# Crystals of three elements: exciton binding energy and energy of the first bright exciton

Using VASP with HSE06+BSE, we calculated the exciton binding energy and energy of the first bright exciton of 10 crystals of three elements. Here are the numbers. For the structures, we relied on a prior relaxation with r2SCAN. The mean atomic mass needs no calculation of this kind, since the formula fixes it.

```
crystal	structure	binding energy of the lowest direct exciton (eV)	first bright exciton (eV)	mean atomic mass (u)
KZnF3	cubic perovskite	1.4	7.01	32.3
VGa3O7	R3m	1.6	3.77	33.8
BaMgC4	Cmmm	0.6	3.00	34.9
SrMgO2	Cmcm	0.6	4.55	36.0
VSnO4	Cmmm	1.7	2.40	38.9
Ba2Nb2O7	C2/m	1.7	4.38	52.0
CaPbF4	P4/mmm	1.1	4.91	53.9
BiVO4	I4_1/amd	0.5	3.28	54.0
Rb2SnCl6	Fm-3m	1.3	3.19	55.8
Ba3Nb2O8	R-3m	1.2	5.09	55.8
```

The highest energy of the first bright exciton in the table belongs to KZnF3 (7.01 eV), and the lowest to VSnO4 (2.40 eV). For this set of crystals, knowing the energy of the first bright exciton tells us little about the mean atomic mass. The 3 crystals that contain vanadium have a mean energy of the first bright exciton of 3.15 eV, compared with 4.59 eV for the others.